**Maximum shift of a host atom and outward shift of the neighbours across point defects in crystals that contain cobalt**

We run PET-OMat-S calculations in UPET on 16 point defects in crystals that contain cobalt and collect their maximum shift of a host atom and outward shift of the neighbours in the table below.

```
crystal,crystal structure,defect,max. shift of a host atom (Å),mean outward shift of neighbours (Å)
Zn5CoO6,Cm,"Co-on-Zn antisite (site 1 of 5), cell of 36 atoms",0.006,-0.003
CoSi2,fluorite,"Co-on-Si antisite, cell of 24 atoms",0.016,-0.016
Mn2Co21B6,Fm-3m,"Mn-on-Co antisite (12-fold site), cell of 29 atoms",0.021,0.015
Co3NiSi8,Pm-3m,"Co vacancy, cell of 23 atoms",0.041,-0.041
FeCoB,Fmmm,"B vacancy, cell of 35 atoms",0.050,-0.011
NbCo2,cubic Laves,"Co vacancy, cell of 23 atoms",0.053,-0.049
FeCo2Ni,I-4m2,"Co vacancy (site 1 of 2), cell of 31 atoms",0.060,-0.018
MnGaCo2,Heusler,"Co vacancy, cell of 31 atoms",0.103,-0.074
CoCl2,–,"Co-on-Cl antisite, sheet, cell of 36 atoms",0.115,-0.035
YIn5Co,P4/mmm,"In-on-Y antisite, cell of 28 atoms",0.117,-0.012
CoAu5Sn6,P-3m1,"Au vacancy (site 3 of 3), cell of 35 atoms",0.124,-0.091
AlCoAg,I4mm,"Co vacancy, cell of 26 atoms",0.145,-0.112
Fe3CoB2,Fmm2,"Fe vacancy (next to 4 B, 4 Co and 7 Fe), cell of 35 atoms",0.158,-0.038
Mg2CoO4,spinel,"Co-on-Mg antisite, cell of 28 atoms",0.180,-0.158
FeCo3,P4/mmm,"Fe vacancy, cell of 31 atoms",0.191,-0.063
InCo3SnS2,R-3m,"S-on-In antisite, cell of 28 atoms",0.318,-0.293
```

Of all these crystals, the S-on-In antisite in InCo3SnS2 shows the smallest outward shift of the neighbours at -0.293 Å, while the Mn-on-Co antisite in Mn2Co21B6 reaches 0.015 Å, the largest outward shift of the neighbours here. If we compare any two crystals, the one with the larger outward shift of the neighbours most often has the smaller maximum shift of a host atom. Compare the In-on-Y antisite in YIn5Co with the Co vacancy in Co3NiSi8. With -0.012 Å against -0.041 Å, the In-on-Y antisite in YIn5Co has the larger outward shift of the neighbours, yet its maximum shift of a host atom of 0.117 Å comes out larger than the 0.041 Å we find for the Co vacancy in Co3NiSi8. The same thing happens with the Fe vacancy in Fe3CoB2 and the Co vacancy in MnGaCo2. Going from the Co vacancy in MnGaCo2 to the Fe vacancy in Fe3CoB2, the outward shift of the neighbours rises from -0.074 Å to -0.038 Å, and still the maximum shift of a host atom of the Fe vacancy in Fe3CoB2, at 0.158 Å, is larger than the 0.103 Å of the Co vacancy in MnGaCo2.